Point defects in crystals that contain aluminium: change in volume per atom and distance to the site's neighbours

The table lists change in volume per atom and distance to the site's neighbours for 14 point defects in crystals that contain aluminium. All values are calculated with r2SCAN in the unnamed code.

| crystal | crystal structure | defect | change in volume (%) | mean distance to neighbours (Å) |
|---|---|---|---|---|
| Al2GaInN4 | P-42m | Ge-doped, +1% biaxial strain in the (001) plane, cell of 32 atoms | 0.5 | 1.92 |
| AlN | zinc blende | O-doped, cell of 54 atoms | -0.1 | 1.96 |
| Al2Ga3InN6 | Cm | 25% Mn | 1.1 | 1.99 |
| Al3B2AsP4 | R3m | Si-doped, cell of 40 atoms | -0.2 | 2.24 |
| ScAl2In3N6 | P31m | Hg-doped, cell of 36 atoms | 0.4 | 2.25 |
| Al6Sb3AsP2 | Pmm2 | Ru-doped, cell of 48 atoms | -0.4 | 2.55 |
| Al6Ge5 | R-3c | Ga-doped, cell of 66 atoms | 0.0 | 2.57 |
| Al4Ni3 | C2/m | 8.33% Pd | 1.5 | 2.69 |
| AlPd | P2_13 | Ni-doped, cell of 32 atoms | -0.9 | 2.74 |
| Al6Cu3IrRu4 | Amm2 | 16.7% Sn | 6.3 | 2.76 |
| AlCuHg2S4 | I-4 | Bi-doped, cell of 40 atoms | 1.5 | 2.77 |
| NbAl10Mo | R-3 | Si-doped, cell of 48 atoms | -0.5 | 2.78 |
| TaAl4Ir5 | P4/mmm | Ti-doped, cell of 40 atoms | -0.2 | 2.85 |
| Ba3Al3Ga2 | P6_3/mmc | K-doped, cell of 32 atoms | -0.1 | 3.57 |

Here, knowing distance to the site's neighbours says little about change in volume per atom. Averaged over the 4 crystals that contain nitrogen, distance to the site's neighbours is 2.03 Å. The remaining crystals average 2.75 Å. Distance to the site's neighbours hardly separates Al6Cu3IrRu4 with 16.7% Sn and Bi-doped AlCuHg2S4 (2.76 Å, 2.77 Å), but change in volume per atom does (6.3 %, 1.5 %). K-doped Ba3Al3Ga2 has the largest distance to the site's neighbours (3.57 Å), and Ge-doped Al2GaInN4 has the smallest distance to the site's neighbours (1.92 Å).